Results for crystals of space group R3m that contain antimony: mean nearest-neighbour distance and maximum zone-centre phonon frequency without LO shift

Each of the 15 crystals of space group R3m that contain antimony in the table was calculated with SevenNet-0 in SevenNet, and the columns give the resulting mean nearest-neighbour distance and maximum zone-centre phonon frequency without LO shift.

```
crystal	mean nearest-neighbour distance (Å)	max. phonon at Γ, no LO shift (cm⁻¹)
BiSb	3.04	96.21
In7Cu4Sb	2.77	136.78
BaZrNi2Sb2	2.69	236.19
In7Sb2P5	2.61	310.98
NaSbSeO	2.58	266.42
Al2SbAs	2.52	313.54
Al3InSb2P2	2.49	423.86
Al2Ga5SbAs6	2.49	329.77
Al4SbAs2P	2.46	416.43
Al7Sb2As2P3	2.44	417.26
GaBSb2	2.38	484.88
In5SbP2N2	2.37	432.97
CuSbSO	2.24	274.60
InB3Sb2P2	2.12	691.28
Ca3SbPO8	1.85	960.39
```

The mean nearest-neighbour distance ranges from 1.85 Å for Ca3SbPO8 to 3.04 Å for BiSb. Where the maximum zone-centre phonon frequency without LO shift is higher, the mean nearest-neighbour distance is usually smaller. Al3InSb2P2 has a higher maximum zone-centre phonon frequency without LO shift than CuSbSO (423.86 cm⁻¹ against 274.60 cm⁻¹), yet its mean nearest-neighbour distance is larger: 2.49 Å against 2.24 Å.